## Calculated formation energy, minimum direct gap and volume per atom for crystals of space group R-3m

We ran SCAN calculations in VASP on 14 crystals of space group R-3m, and what you see in the table are the resulting formation energy, minimum direct gap and volume per atom.

| crystal | formation energy (eV/atom) | minimum direct gap (eV) | volume per atom (Å³) |
|---|---|---|---|
| RhAgO2 | -0.67 | 0.473 | 11.83 |
| Pb8TeSeS6 | -0.59 | 0.621 | 27.52 |
| ScAuTe2 | -0.81 | 1.012 | 32.34 |
| ScAuSe2 | -1.17 | 1.773 | 25.98 |
| Cs2O | -1.16 | 1.833 | 33.92 |
| Sc3GaN4 | -1.69 | 1.949 | 10.87 |
| ScAuO2 | -2.49 | 2.033 | 13.78 |
| LiRhO2 | -1.55 | 2.105 | 9.32 |
| YInN2 | -0.98 | 2.298 | 13.58 |
| ScInN2 | -1.04 | 2.973 | 11.98 |
| ScAlN2 | -1.79 | 3.006 | 9.81 |
| GaAl3N4 | -1.18 | 4.586 | 8.48 |
| NaScF4 | -3.85 | 6.924 | 11.89 |
| NaYF4 | -3.98 | 7.556 | 13.51 |

Now compare formation energy with minimum direct gap: crystals with a higher formation energy mostly have a smaller minimum direct gap. Not every crystal fits, though. ScInN2 has a formation energy of -1.04 eV/atom against -1.69 eV/atom for Sc3GaN4, but its minimum direct gap, at 2.973 eV, is larger than the 1.949 eV of Sc3GaN4. Among these crystals, NaYF4 has the largest minimum direct gap, 7.556 eV, while RhAgO2 has the smallest, 0.473 eV.